# Crystals that contain strontium: Debye temperature and shear modulus

The rows hold 15 crystals that contain strontium. Their Debye temperature and shear modulus are calculated values, obtained with PBEsol in VASP 6.6.1.

```
crystal,elastic Debye temperature (K),shear modulus (GPa)
SrMg3O4 (Pm-3m),689.47,89.49
SrMnO3 (cubic perovskite),662.02,115.09
Sr2NbAlO6 (P4/mmm),661.97,114.36
SrTi2SnO6 (P4/mmm),627.47,104.06
Sr2VGaO6 (Fm-3m),621.54,102.22
Sr2TiSnO6 (Fm-3m),590.55,99.57
Sr2HfTiO6 (Amm2),514.04,84.81
SrAl2 (cubic Laves),394.91,39.84
SrPbO3 (cubic perovskite),386.57,62.49
Ba3SrLi4P4 (C2/m),334.36,32.35
Ba3SrO4 (Pm-3m),324.34,41.30
SrMgGe (half-Heusler),253.59,19.59
SrCa3Te4 (Pm-3m),237.49,24.13
NaSrIn3P4 (P-43m),191.90,11.54
SrYPb6 (Fm-3m),141.26,17.15
```

Shear modulus and Debye temperature go together, as a rule. A higher shear modulus mostly comes with a higher Debye temperature. Exceptions exist. Take SrTi2SnO6: its shear modulus, 104.06 GPa, is higher than that of SrMg3O4, 89.49 GPa. Yet its Debye temperature, 627.47 K, is lower than that of SrMg3O4, 689.47 K. SrMg3O4 has the highest Debye temperature in the table, 689.47 K. SrYPb6 has the lowest Debye temperature, 141.26 K.

A calculation like this says nothing about synthesis. Some of these crystals exist only on paper.